**Crystals that contain aluminium, calculated minimum direct gaps**

The table lists the minimum direct gaps of 14 crystals that contain aluminium, calculated with HSE06+D3(BJ) in VASP. Geometries come from a prior relaxation with r2SCAN+D3(BJ). Unlike the other columns, the mean atomic mass comes from the formula alone.

```
crystal	minimum direct gap (eV)	mean atomic mass (u)
AlH2N (P3m1)	6.417	10.75
Al2SeS (R3m)	3.267	41.25
AlBAsN (Amm2)	3.200	31.68
AlSe (P-6m2)	2.984	52.98
AlSe (R3m)	2.980	52.98
AlSe (P6_3mc)	2.979	52.98
AlTe (R-3m)	2.242	77.29
Al2TeSe (P-3m1)	2.194	65.13
Al2TeSe (R3m)	2.075	65.13
AlIn7S8 (Cm)	1.925	67.95
AlGeTe3 (P-31m)	1.768	96.48
AlIn7Se8 (Cm)	1.365	91.41
AlSnTe3 (P-31m)	1.307	105.70
AlIn7Te8 (Cm)	1.169	115.72
```

As a rule, the mean atomic mass is lower where the minimum direct gap is larger. AlTe and Al2TeSe (R3m) run against the tendency. AlTe has the larger minimum direct gap, 2.242 eV against 2.075 eV, yet the higher mean atomic mass, 77.29 u against 65.13 u. The minimum direct gap falls at every step down the group: AlIn7S8 1.925 eV, AlIn7Se8 1.365 eV, AlIn7Te8 1.169 eV. Of these crystals, AlH2N has the largest minimum direct gap, at 6.417 eV, and AlIn7Te8 the smallest minimum direct gap, at 1.169 eV. Crystals that contain indium (3 in the table) average 1.486 eV in minimum direct gap, the remaining ones 2.856 eV.